**Calculated band gap and density for crystals of space group P6_3/mmc that contain chlorine**

This table covers 7 crystals of space group P6_3/mmc that contain chlorine. It gives their band gap and density, calculated with PBE. The program was the unnamed code.

```
crystal	band gap (eV)	density (g/cm³)
KCl	4.7	1.556
AlClF2	4.1	1.653
KBaCl3	3.8	2.287
Cl	2.0	2.532
RbCl3	0.0	2.581
Ti2Cl	0.0	4.358
AgPdCl3	0.0	4.455
```

The density and the band gap tend to move in opposite directions. A higher density usually comes with a smaller band gap.